## Point defects in crystals that contain zinc: maximum gap near the Fermi level, distance to the site's neighbours, change in volume per atom and substitution energy

For each of 7 point defects in crystals that contain zinc, the file records the maximum gap near the Fermi level, distance to the site's neighbours, change in volume per atom and substitution energy as calculated with PBEsol using VASP.

| crystal | crystal structure | defect | max. gap near the Fermi level (eV) | mean distance to neighbours (Å) | change in volume (%) | substitution energy (eV) |
|---|---|---|---|---|---|---|
| MgZnO2 | Pmmm | Au-doped, cell of 48 atoms | 0.551 | 2.282 | 2.2 | 7.5 |
| MgZn2O3 | P-3m1 | Ag-doped, +3% biaxial strain in the (0001) plane, cell of 24 atoms | 0.294 | 2.277 | 1.4 | 6.0 |
| Li4Zn4As3P | P-43m | Ag-doped, cell of 24 atoms | 0.689 | 2.588 | 0.9 | 0.8 |
| MgZnCdTe3 | P6_3mc | Cl-doped, cell of 36 atoms | 0.842 | 2.914 | 0.7 | 0.0 |
| ZnS | R3m | Li-doped, cell of 30 atoms | 2.160 | 2.355 | −0.1 | 0.5 |
| Zn2BeCd3S6 | P3m1 | Al-doped, cell of 36 atoms | 1.206 | 2.279 | −0.4 | 0.0 |
| MgZn5O6 | Cm | Li-doped, cell of 36 atoms | 1.319 | 1.980 | −0.9 | 0.6 |

Sorting the table by maximum gap near the Fermi level shows that the change in volume per atom is mostly smaller where the maximum gap near the Fermi level is larger, though not in every case. One counter-example is Au-doped MgZnO2, whose maximum gap near the Fermi level of 0.551 eV is larger than the 0.294 eV of Ag-doped MgZn2O3. Even so, its change in volume per atom is larger, at 2.2 % compared with 1.4 %. Averaged over the 4 entries that contain magnesium, the maximum gap near the Fermi level is 0.751 eV, compared with 1.352 eV for the rest. At 2.160 eV, the maximum gap near the Fermi level of Li-doped ZnS is the largest in the table, whereas that of Ag-doped MgZn2O3, at 0.294 eV, is the smallest.

Only neutral defects are included. Their energies are for atoms exchanged with the pure elements.